### Crystals of space group P-43m compared by density, formation energy and volume per atom

With MACE-MPA-0+D3(BJ) in MACE 0.3.16, we calculate the density, formation energy and volume per atom of 12 crystals of space group P-43m and list them below. The mean atomic mass does not come from the calculations. It follows from the formula.

```
crystal    mean atomic mass (u)  density (g/cm³)  formation energy (eV/atom)  volume per atom (Å³)
GaIn3As4                  89.23              5.4                       -0.20                27.278
NaCaIn3P4                 59.05              3.7                       -0.29                26.158
B4P3N                     18.77              3.1                       -0.30                10.178
Zn3CdTe4                 102.37              5.6                       -0.37                30.175
Al4AsP3                   34.47              2.8                       -0.54                20.730
NbCu3S4                   51.47              4.3                       -0.59                19.927
Ga3BN4                    34.50              5.9                       -0.64                 9.694
Zn3CdSe4                  78.05              5.3                       -0.65                24.234
Zn3CdS4                   54.60              4.4                       -0.81                20.811
ZnCd3O4                   58.33              6.3                       -1.24                15.342
Zn3CdO4                   46.57              5.9                       -1.45                13.143
Hf3TiO8                   59.28              9.2                       -3.63                10.708
```

We find the largest volume per atom for Zn3CdTe4, at 30.175 Å³, and the smallest volume per atom for Ga3BN4, at 9.694 Å³. Where the mean atomic mass is higher, the volume per atom tends to be larger too.

Hf3TiO8 and Al4AsP3 break the tendency. The mean atomic mass is higher for Hf3TiO8 (59.28 u, against 34.47 u), while the volume per atom is smaller for Hf3TiO8 (10.708 Å³, against 20.730 Å³). NaCaIn3P4 and Hf3TiO8 have nearly the same mean atomic mass, 59.05 u and 59.28 u, yet their volume per atom differs clearly: 26.158 Å³ against 10.708 Å³. If we take the 3 crystals that contain oxygen, their volume per atom averages 13.064 Å³. The rest average 21.021 Å³.